Calculated formation energy and effective hole mass for crystals that contain indium

We run LDA calculations in VASP on 7 crystals that contain indium and collect their formation energy and effective hole mass in the table below.

| crystal | structure | formation energy (eV/atom) | hole mass (mₑ) |
|---|---|---|---|
| Sc3InO6 | Cm | -3.37 | 2.7 |
| Rb2In2Br3F3 | R3m | -2.02 | 1.5 |
| Cs2In2Br3F3 | R3m | -2.06 | 1.2 |
| Al5InN6 | R3 | -1.45 | 0.9 |
| AlInCu2SeS3 | P1 | -0.69 | 0.4 |
| Al2Ga2In3P7 | R3m | -0.35 | 0.2 |
| Al3In2As3P2 | R3m | -0.37 | 0.2 |

The table shows a clear tendency. Crystals whose effective hole mass is larger mostly have a formation energy that is lower. Not every pair follows it. Rb2In2Br3F3 has an effective hole mass of 1.5 mₑ and Cs2In2Br3F3 one of 1.2 mₑ, but the formation energy of Rb2In2Br3F3 is -2.02 eV/atom, which is higher than the -2.06 eV/atom of Cs2In2Br3F3.